### Calculated mean nearest-neighbour distance and density of states near the Fermi level across films that contain germanium

Below are calculated mean nearest-neighbour distance and density of states near the Fermi level for 12 films that contain germanium. The calculations used PBEsol and ran in the unnamed code.

| crystal | crystal structure | film | mean nearest-neighbour distance (Å) | DOS within 0.2 eV of the Fermi level (states/eV per atom) |
|---|---|---|---|---|
| Ti2SiGe(010) | C2/m | 5.4 Å | 2.618 | 0.89 |
| TiVSi2Ge2(110) | F222 | 8.2 Å | 2.486 | 0.74 |
| HfGe2(100) | – | 8 Å, Ge at the surface | 2.624 | 0.69 |
| TiNi8Si2Ge(010) | – | 10 Å, Ti at the surface | 2.304 | 0.66 |
| WGeSn(100) | C2/m | 13.0 Å | 2.727 | 0.65 |
| CoNiSiGe(010) | P2_1/m | 4.9 Å | 2.246 | 0.64 |
| ThGe2(110) | I4_1/amd | 5.7 Å | 2.652 | 0.62 |
| HfTiSi3Ge(100) | C2 | 4.3 Å | 2.516 | 0.59 |
| PdPtGe2(100) | Pmn2_1 | 5.5 Å | 2.457 | 0.51 |
| BaAg2Ge2(100) | I4/mmm | 6.8 Å | 2.718 | 0.51 |
| HfGeTe(100) | P4/nmm | 7.7 Å | 2.773 | 0.29 |
| Cu2GeS3(010) | Imm2 | 11.0 Å | 2.203 | 0.08 |

At the top for mean nearest-neighbour distance stands HfGeTe(100), with 2.773 Å. At the bottom stands Cu2GeS3(010), with 2.203 Å. Knowing the density of states near the Fermi level of a crystal in this table tells you little about its mean nearest-neighbour distance.